Below you find the mean nearest-neighbour distance and density for 15 crystals of space group Cm. The numbers are calculated values. We used GFN1-xTB in tblite. Mean atomic mass comes straight from the chemical formula, not from the calculations.

| crystal | mean nearest-neighbour distance (Å) | mean atomic mass (u) | density (g/cm³) |
|---|---|---|---|
| Ge2Sn3 | 2.5995 | 100.3 | 5.7 |
| Ge11Sn | 2.5002 | 76.5 | 5.1 |
| GaInAs2 | 2.4918 | 83.6 | 5.6 |
| Si3Ge5Sn2 | 2.4766 | 68.5 | 4.6 |
| AlGa6InAs6P2 | 2.4431 | 67.0 | 4.7 |
| AlGa4SbAsP3 | 2.4367 | 59.5 | 4.2 |
| Al2In2AsP3 | 2.4297 | 56.4 | 4.0 |
| AlGa3As2P2 | 2.4276 | 56.0 | 4.1 |
| AlGa2InP4 | 2.4203 | 50.6 | 3.7 |
| Al3Ga2InAs2P4 | 2.4120 | 50.7 | 3.7 |
| Al5Ga3SbP7 | 2.4005 | 42.7 | 3.2 |
| Al6Ga2SbP7 | 2.3996 | 40.0 | 3.0 |
| Al8As5P3 | 2.3874 | 42.7 | 3.3 |
| Al2AsP | 2.3846 | 40.0 | 3.1 |
| Si6Ge3Sn2C | 2.3159 | 53.0 | 4.1 |

Compare the mean nearest-neighbour distance with the mean atomic mass. On the whole, a larger mean nearest-neighbour distance comes with a higher mean atomic mass. Al5Ga3SbP7 and Si6Ge3Sn2C break the pattern. Al5Ga3SbP7 has the larger mean nearest-neighbour distance, at 2.4005 Å against 2.3159 Å. Its mean atomic mass, 42.7 u, is lower than the 53.0 u of Si6Ge3Sn2C. Of all crystals here, Ge2Sn3 has the largest mean nearest-neighbour distance: 2.5995 Å. Si6Ge3Sn2C has the smallest mean nearest-neighbour distance: 2.3159 Å.